## Survey of maximum atomic spin moment and gap between filled and empty levels across point defects in crystals that contain fluorine

Listed below are the maximum atomic spin moment and gap between filled and empty levels of 10 point defects in crystals that contain fluorine, as obtained from calculations at the HSE06@PBE level with GPAW. The calculations were performed on structures that had been relaxed with r2SCAN beforehand.

```
crystal   crystal structure                                     defect  max. spin moment of an atom (μB)  gap between filled and empty levels (eV)
NaHF2                  R-3m                 Pb-doped, cell of 32 atoms                              0.20                                       1.3
CsMgF3     cubic perovskite                                   12.5% In                              0.34                                       1.4
Cs2SiF6               Fm-3m                 Sb-doped, cell of 36 atoms                              0.27                                       1.5
SrClF                P4/nmm                 Se-doped, cell of 24 atoms                              0.34                                       1.5
InBF4                  Pnma  F vacancy (site 2 of 3), cell of 23 atoms                              0.12                                       1.7
Cs2IF                P4/mbm                 Se-doped, cell of 32 atoms                              0.33                                       1.7
BeF2                 P3_121                  S-doped, cell of 27 atoms                              0.48                                       2.6
MgF2                 P3_121                                    16.7% O                              0.52                                       3.8
LiF               rock salt           F interstitial, cell of 33 atoms                              0.35                                       3.8
K2NaAlF6              Fm-3m               Al vacancy, cell of 39 atoms                              0.37                                       3.9
```

- A positive relation between maximum atomic spin moment and gap between filled and empty levels is apparent. Crystals whose maximum atomic spin moment is larger generally have a larger gap between filled and empty levels, though not in every case.
- One departure from the trend concerns CsMgF3 with 12.5% In and the F vacancy in InBF4. With 0.34 μB against 0.12 μB, CsMgF3 with 12.5% In has the larger maximum atomic spin moment, but its gap between filled and empty levels (1.4 eV) is smaller than that of the F vacancy in InBF4 (1.7 eV).
- Taking separately the 3 crystals that contain caesium, one finds a mean gap between filled and empty levels of 1.5 eV for them and of 2.7 eV for the rest.